**Table of mean nearest-neighbour distance and Young's modulus for crystals that contain copper**

Here are 7 crystals that contain copper with their mean nearest-neighbour distance and Young's modulus. The values were calculated with PBEsol, using the unnamed code.

| crystal | structure | mean nearest-neighbour distance (Å) | Young's modulus (GPa) |
|---|---|---|---|
| TaAlCu | Imma | 2.59 | 285.96 |
| AlCu2Ru | P-3m1 | 2.58 | 195.32 |
| TiCu4Ag | F-43m | 2.53 | 185.06 |
| NaY2CuS4 | Cmcm | 2.53 | 81.36 |
| CaCu2SnSe3S | Cm | 2.40 | 27.91 |
| Cu3AgBr4 | P-43m | 2.46 | 24.20 |
| NaCu7O4 | C2/m | 1.85 | 13.26 |

As a rough guide, the crystals whose mean nearest-neighbour distance is larger are mostly also the ones whose Young's modulus is higher. The tendency does not hold for Cu3AgBr4 and CaCu2SnSe3S. Although Cu3AgBr4 has a larger mean nearest-neighbour distance (2.46 Å against 2.40 Å), its Young's modulus (24.20 GPa) is lower than that of CaCu2SnSe3S (27.91 GPa). The mean nearest-neighbour distance is largest for TaAlCu (2.59 Å) and smallest for NaCu7O4 (1.85 Å).